Let me start with what is in the table: 7 crystals of two elements and their entropy at 298 K, bulk modulus and minimum direct gap, each value from a VASP 6.6.1 calculation with PBEsol.

```
crystal  structure  entropy at 298 K (J/(K·mol of atoms))  bulk modulus (GPa)  minimum direct gap (eV)
AlN       wurtzite                                  10.44              202.14                     4.11
Be5Pt        F-43m                                  13.87              174.25                     0.76
Ga2O3         C2/m                                  17.99              169.33                     2.23
GaP       wurtzite                                  26.43               84.34                     1.30
SrP          P-62m                                  33.51               48.79                     1.07
ZnSe      wurtzite                                  36.40               65.50                     1.28
SrI2      fluorite                                  53.54               24.83                     2.94
```

Nothing in the table has a bulk modulus above that of AlN, 202.14 GPa, or below that of SrI2, 24.83 GPa. Broadly, crystals with a higher bulk modulus have a lower entropy at 298 K, though not every pair follows this. One exception is ZnSe against SrP: ZnSe has the higher bulk modulus (65.50 GPa against 48.79 GPa), yet its entropy at 298 K is higher, 36.40 J/(K·mol of atoms) against 33.51 J/(K·mol of atoms).